# Minimum optical phonon frequency and maximum zone-centre phonon frequency without LO shift for a set of crystals that contain copper

Below are calculated values of minimum optical phonon frequency and maximum zone-centre phonon frequency without LO shift for 9 crystals that contain copper. The calculations used MACE-MPA-0 in MACE. The column of mean atomic mass comes from the formula, not from the calculations.

| crystal | structure | mean atomic mass (u) | min. optical phonon at Γ (cm⁻¹) | max. phonon at Γ, no LO shift (cm⁻¹) |
|---|---|---|---|---|
| TaAl3Cu2 | P4mm | 64.83 | 62 | 273.81 |
| CaCuTeO | Pmmm | 61.81 | −177 | 345.49 |
| CuBi | NiAs type | 136.26 | 44 | 163.86 |
| Co2Cu | P-3m1 | 60.47 | 106 | 246.50 |
| InCuH2O2 | P-4m2 | 35.40 | −168 | 3399.20 |
| CaLiCu4 | Cmmm | 50.20 | 87 | 363.52 |
| Ta2CuHgO6 | R32 | 72.20 | 60 | 810.82 |
| NbCuAg2O4 | P-6m2 | 54.52 | −105 | 680.62 |
| CuSeCN | R3m | 42.13 | 87 | 2205.44 |

No clear link between minimum optical phonon frequency and maximum zone-centre phonon frequency without LO shift appears here. The minimum optical phonon frequency ranges from −177 cm⁻¹ for CaCuTeO to 106 cm⁻¹ for Co2Cu. Split the table into the 4 crystals that contain oxygen and the rest. The mean minimum optical phonon frequency is −98 cm⁻¹ for the first group and 77 cm⁻¹ for the second. The table lists phonon frequencies. A negative entry marks an imaginary frequency. An imaginary frequency means that the structure is not stable in this form.